We calculated the basal-plane lattice thermal conductivity at 300 K, elastic constant C33 and elastic constant C44 of 9 crystals that contain indium with PET-OMAD-S. The runs were done in UPET. The table shows the results.

| crystal | basal-plane lattice thermal conductivity at 300 K (W/(m K)) | C33 (GPa) | C44 (GPa) |
|---|---|---|---|
| NaInSe2 (R-3m) | 2.1 | 56 | 22.7 |
| AlIn3Sb4 (P3m1) | 7.8 | 87 | 17.7 |
| InAlSb2 (P3m1) | 11.4 | 90 | 19.8 |
| AlIn3As4 (P3m1) | 14.1 | 112 | 22.1 |
| In4SbAsP2 (I-42m) | 14.5 | 76 | 33.2 |
| Ga3In2As2P3 (R3m) | 18.2 | 135 | 28.9 |
| Al2InAs3 (I-4m2) | 18.9 | 88 | 39.9 |
| InBSbP (P3m1) | 28.3 | 187 | 31.8 |
| AlIn3P4 (P3m1) | 33.1 | 133 | 27.3 |

The basal-plane lattice thermal conductivity at 300 K ranges from 2.1 W/(m K) for NaInSe2 to 33.1 W/(m K) for AlIn3P4. The basal-plane lattice thermal conductivity at 300 K and the elastic constant C33 tend to rise together. A higher basal-plane lattice thermal conductivity at 300 K mostly goes with a higher elastic constant C33. Compare In4SbAsP2 and InAlSb2. In4SbAsP2 has a higher basal-plane lattice thermal conductivity at 300 K, 14.5 W/(m K) against 11.4 W/(m K). Yet its elastic constant C33 is lower, 76 GPa against 90 GPa. Consider AlIn3P4 33.1 W/(m K), AlIn3As4 14.1 W/(m K), AlIn3Sb4 7.8 W/(m K). One element goes down a group from each crystal to the next. The basal-plane lattice thermal conductivity at 300 K falls every time. The 4 crystals that contain phosphorus have a mean basal-plane lattice thermal conductivity at 300 K of 23.5 W/(m K). The others have a mean of 10.9 W/(m K).